### Crystals of two elements, calculated elastic constant C12, Poisson's ratio, elastic constant C11 and minimum optical phonon frequency

The table lists the elastic constant C12, Poisson's ratio, elastic constant C11 and minimum optical phonon frequency of 11 crystals of two elements, as calculated with PBEsol in VASP.

```
crystal              C12 (GPa)  Poisson's ratio  C11 (GPa)  min. optical phonon at Γ (cm⁻¹)
BaNa2 (P6_3/mmc)             6           0.2292         18                             32.5
Cs2O (R-3m)                  7           0.2802         23                             51.5
LaI3 (P6_3/m)               13           0.2783         35                             53.7
Li3Al2 (R-3m)               15           0.1522        116                            210.1
Si3Pb (P-4m2)               30           0.2654        123                             71.7
GaAs (R-3m)                 38           0.2390        121                             50.4
Al3Ag (P4/mmm)              67           0.3069        155                             76.7
CoTe (NiAs type)           100           0.3096        220                            106.5
Co2P (antifluorite)        139           0.2955        465                            309.2
TaPd3 (Cu3Au type)         192           0.3841        318                            111.9
ReW3 (P4_2/mmc)            195           0.3181        614                             86.7
```

In general, the Poisson's ratio is higher where the elastic constant C12 is higher. GaAs and Cs2O go against this. Although the elastic constant C12 of GaAs (38 GPa) is higher than that of Cs2O (7 GPa), a lower Poisson's ratio is obtained for GaAs: 0.2390 against 0.2802. Of all crystals in the table, Li3Al2 has the lowest Poisson's ratio (0.1522) and TaPd3 the highest (0.3841).